All values in the table were calculated with PBE using VASP 6.6.1. They cover the mean nearest-neighbour distance, minimum optical phonon frequency and maximum zone-centre phonon frequency without LO shift of 8 crystals of space group Immm.

| crystal | mean nearest-neighbour distance (Å) | min. optical phonon at Γ (cm⁻¹) | max. phonon at Γ, no LO shift (cm⁻¹) |
|---|---|---|---|
| Hf2GeO6 | 2.138 | -286.5 | 658.29 |
| Sr2PdO3 | 2.189 | -142.5 | 595.46 |
| Mg3Sn2O5 | 2.099 | -56.4 | 553.60 |
| Na2PtO2 | 2.180 | 120.6 | 529.33 |
| Ag2PdO2 | 2.150 | 30.6 | 449.56 |
| Mg2ZnS3 | 2.576 | 54.8 | 285.47 |
| Rb2NiTe2 | 3.015 | 40.3 | 228.76 |
| SnPb2Se3 | 3.057 | -39.7 | 127.11 |

In the table, Mg3Sn2O5 has the smallest mean nearest-neighbour distance, 2.099 Å, and SnPb2Se3 the largest, 3.057 Å. A higher maximum zone-centre phonon frequency without LO shift mostly goes with a smaller mean nearest-neighbour distance. Sr2PdO3 has a higher maximum zone-centre phonon frequency without LO shift than Ag2PdO2, 595.46 cm⁻¹ against 449.56 cm⁻¹, but a larger mean nearest-neighbour distance, 2.189 Å against 2.150 Å. This runs against the trend. The table reports imaginary phonon frequencies as negative values. Any such value means that the structure is not stable in this form.